### Crystals of space group I4/mcm: calculated volume per atom and density

We calculated the volume per atom and density for 11 crystals of space group I4/mcm and collected the results in the table below. The method was PBE, and the program was VASP. Note for beginners: the mean atomic mass was obtained from the chemical formula alone, not from the calculations.

| crystal | mean atomic mass (u) | volume per atom (Å³) | density (g/cm³) |
|---|---|---|---|
| In2Cu | 98 | 20.458 | 7.933 |
| Mg2Ni | 36 | 17.254 | 3.442 |
| KAu4Sn2 | 152 | 24.613 | 10.259 |
| Ba5Si3 | 96 | 37.796 | 4.234 |
| GaTlTe2 | 132 | 32.348 | 6.793 |
| Zr2Ga | 84 | 20.495 | 6.810 |
| CoSn2 | 99 | 18.590 | 8.824 |
| KCuH3 | 21 | 12.186 | 2.880 |
| SrCu2B2O6 | 30 | 12.951 | 3.874 |
| LuBiO3 | 86 | 16.129 | 8.894 |
| CaOsO3 | 56 | 12.046 | 7.673 |

Next we compared the mean atomic mass with the density. Crystals with a higher mean atomic mass mostly had a higher density as well, though not in every case. The trend breaks for GaTlTe2 and LuBiO3. Although the mean atomic mass of GaTlTe2 is higher (132 u, compared with 86 u for LuBiO3), the density of GaTlTe2 is lower (6.793 g/cm³, compared with 8.894 g/cm³). GaTlTe2 turned out less dense than LuBiO3 even though its atoms were heavier. This was because the volume per atom of GaTlTe2 was 32.348 Å³, compared with 16.129 Å³ for LuBiO3. Since density equals mean atomic mass over volume per atom, the larger volume outweighed the higher mass. The mean density was 4.896 g/cm³ for the 3 crystals that contain copper and 7.116 g/cm³ for all the others. Of all the crystals, KAu4Sn2 had the highest density (10.259 g/cm³), while KCuH3 had the lowest (2.880 g/cm³).